## Results for crystals that contain tantalum: density of states near the Fermi level and density

Calculated values of density of states near the Fermi level and density are given for 17 crystals that contain tantalum. All calculations were carried out in VASP at the RPBE level.

```
crystal    structure  DOS within 0.2 eV of the Fermi level (states/eV per atom)  density (g/cm³)
TaNbN2          Pmma                                                       0.19            11.40
Cs2TaBiS6      Fm-3m                                                       0.83             4.72
TaW7            C2/m                                                       0.39            18.60
TaWN2           Pmm2                                                       0.41            15.18
TaO2          rutile                                                       0.41             9.66
TaSi2         P6_222                                                       0.37             8.84
TaMoN2          Pmm2                                                       0.41            11.81
Ta3MoC2         P3m1                                                       0.32            13.29
TaP        rock salt                                                       0.70            10.68
TaCrN2          Pmm2                                                       0.46            11.04
TaN        NiAs type                                                       0.27            14.61
TaAl2         P6_222                                                       0.69             7.57
TaGe2Sb          R3m                                                       0.66             8.53
TaC        rock salt                                                       0.33            14.09
ZrHf2TaN4      I-4m2                                                       0.37            12.14
TaAs2         P6_222                                                       0.57            10.56
TaSi       rock salt                                                       0.60            10.00
```

The highest density of states near the Fermi level in the table is found for Cs2TaBiS6 (0.83 states/eV per atom), the lowest for TaNbN2 (0.19 states/eV per atom). The density of states near the Fermi level and the density largely run in opposite directions: the higher the density, the lower the density of states near the Fermi level in most cases. An exception to this tendency is TaW7: its density is higher than that of TaNbN2 (18.60 g/cm³ against 11.40 g/cm³), yet its density of states near the Fermi level is higher (0.39 states/eV per atom against 0.19 states/eV per atom). When the table is divided into the 6 crystals that contain nitrogen and the rest, mean values of the density of states near the Fermi level of 0.35 states/eV per atom and 0.53 states/eV per atom are found.